We calculated the mean nearest-neighbour distance and formation energy of 12 crystals that contain magnesium with MACE-MPA-0, using MACE, and collect the results in the table below. The mean atomic mass is determined by the composition and is therefore not an outcome of the calculations.

| crystal | structure | mean nearest-neighbour distance (Å) | mean atomic mass (u) | formation energy (eV/atom) |
|---|---|---|---|---|
| MgCd5O6 | P3m1 | 2.16 | 56.9 | -1.39 |
| MgZn3O4 | Cmc2_1 | 1.99 | 35.6 | -1.87 |
| LiMgGa2 | P2/m | 2.83 | 42.7 | -0.23 |
| Mg2ZrSnO6 | I4/m | 2.10 | 35.5 | -2.38 |
| MgSO | R3m | 1.83 | 24.1 | -1.39 |
| MgSiO3 | C2/c | 1.71 | 20.1 | -2.97 |
| MgPb2TeO6 | Fm-3m | 2.14 | 66.2 | -1.61 |
| Mg2In3As3 | P4mm | 2.91 | 77.2 | 0.00 |
| Li4Mg4AsP3 | P-43m | 2.61 | 24.4 | -0.76 |
| Mg2GeSn2O8 | C2/m | 1.98 | 37.4 | -2.05 |
| Li2Mg2CO | R3m | 2.18 | 15.1 | -0.72 |
| MgAgBO3 | P6_3/mmc | 1.71 | 31.8 | -2.03 |

Values of the formation energy span the interval between -2.97 eV/atom, found for MgSiO3, and 0.00 eV/atom, found for Mg2In3As3. The mean nearest-neighbour distance and the formation energy are positively correlated: where the mean nearest-neighbour distance is larger, the formation energy is usually higher too.

For Mg2ZrSnO6 and MgSO the trend is reversed: Mg2ZrSnO6 has the larger mean nearest-neighbour distance of the two (2.10 Å against 1.83 Å), while its formation energy is lower (-2.38 eV/atom against -1.39 eV/atom). Averaged over the 9 crystals that contain oxygen, the formation energy is -1.82 eV/atom, against -0.33 eV/atom for the others.